# Films that contain indium: calculated mean nearest-neighbour distance and band gap

The mean nearest-neighbour distance and band gap given here for 9 films that contain indium are results of PBE calculations run in VASP 6.6.1.

| crystal | crystal structure | film | mean nearest-neighbour distance (Å) | band gap (eV) |
|---|---|---|---|---|
| InAuSb2(11-20) | R3m | 4.5 Å | 2.69 | 0.00 |
| In3Fe2(001) | – | 12 Å, Fe at the surface | 2.58 | 0.00 |
| GaIn2Sb3(100) | I-4m2 | 4.6 Å | 2.75 | 0.75 |
| La3In(111) | – | 9 Å, In at the surface | 3.44 | 0.00 |
| Sc5InN6(100) | C2/m | 20.5 Å | 2.23 | 0.24 |
| InAs(110) | – | 13 Å, As at the surface | 2.66 | 0.49 |
| In5SbAs2P2(100) | Imm2 | 4.4 Å | 2.59 | 1.53 |
| AlIn2SbP2(010) | Imm2 | 6.4 Å | 2.56 | 0.00 |
| In5As4P(100) | I-4m2 | 4.3 Å | 2.60 | 1.45 |

No clear trend links the band gap to the mean nearest-neighbour distance here. The largest mean nearest-neighbour distance in the table belongs to La3In(111), at 3.44 Å, and the smallest to Sc5InN6(100), at 2.23 Å.